**The volume per atom, formation energy, net spin moment per atom and density of states near the Fermi level of crystals of space group R-3m**

In the following table I have gathered the volume per atom, formation energy, net spin moment per atom and density of states near the Fermi level of 8 crystals of space group R-3m, which were obtained from PBEsol calculations carried out in VASP 6.6.1.

| crystal | volume per atom (Å³) | formation energy (eV/atom) | net moment per atom (μB) | DOS within 0.2 eV of the Fermi level (states/eV per atom) |
|---|---|---|---|---|
| Co5Cu3 | 10.739 | 0.15 | 1.00 | 1.1 |
| TiAl3Co3W | 12.859 | -0.20 | 0.13 | 0.7 |
| Li3Ce2Ag | 20.651 | 0.16 | 0.36 | 2.6 |
| RbKCr2O3 | 23.598 | -1.20 | 0.96 | 0.8 |
| Fe2Ni2Pt | 11.987 | 0.01 | 1.38 | 0.8 |
| Co3Sn2 | 14.690 | -0.07 | 0.25 | 1.2 |
| Fe2Co3Ni3 | 10.730 | 0.08 | 1.51 | 1.4 |
| Fe3Ni4Pt | 11.406 | -0.04 | 1.33 | 1.0 |

There is a tendency in the table for a larger volume per atom to go together with a smaller net spin moment per atom, even if not every crystal fits it. When RbKCr2O3 and TiAl3Co3W are compared, the tendency is reversed: RbKCr2O3 has the larger volume per atom, 23.598 Å³ against 12.859 Å³, yet its net spin moment per atom is larger, 0.96 μB against 0.13 μB. The net spin moment per atom ranges from 0.13 μB for TiAl3Co3W, which has the smallest net spin moment per atom, up to 1.51 μB for Fe2Co3Ni3, which has the largest net spin moment per atom.